Density of states near the Fermi level and work function were calculated for 15 films that contain aluminium with LDA in Quantum ESPRESSO and are collected below. Crystal structures were relaxed with PBEsol before these calculations.

```
crystal,crystal structure,film,DOS within 0.2 eV of the Fermi level (states/eV per atom),work function (eV)
AlMoSi(001),–,"8 Å, Al at the surface",0.7,3.510
LaAl2Ge2(11-20),P-3m1,6.4 Å,0.3,3.860
Hf3TaAl4(110),–,"12 Å, Ta at the surface",0.7,4.115
Zr3Al(0001),–,"10 Å, Zr at the surface",1.5,4.237
Al4CuRh(100),I422,12.0 Å,0.4,4.426
AlBAsN(010),Cm,3.9 Å,0.4,4.457
Al2Cu(001),–,"12 Å, Cu at the surface",0.4,4.470
Al2Ni(001),–,"12 Å, Ni at the surface",0.6,4.795
AlPt(001),–,"7 Å, Al at the surface",0.3,4.815
Al6Ni5Ru5Ge4(110),–,"10 Å, Ge at the surface",0.4,4.978
Al2CoRu(110),P4/mmm,8.2 Å,1.0,5.053
AlB2(11-20),P6/mmm,7.5 Å,0.2,5.056
Al2NiRu(110),P4/mmm,10.5 Å,0.5,5.080
AlAu2(001),I4/mmm,8.7 Å,0.3,5.092
NbAl2(001),–,"12 Å, Nb at the surface",0.9,5.209
```

In this set, density of states near the Fermi level does not follow work function in any clear way. The largest work function belongs to NbAl2(001) (5.209 eV) and the smallest to AlMoSi(001) (3.510 eV). Mean work function: 5.037 eV for the 3 crystals that contain ruthenium, 4.503 eV for the others. Al2CoRu(110) and AlB2(11-20): nearly equal work function (5.053 eV, 5.056 eV), clearly different density of states near the Fermi level (1.0 states/eV per atom, 0.2 states/eV per atom).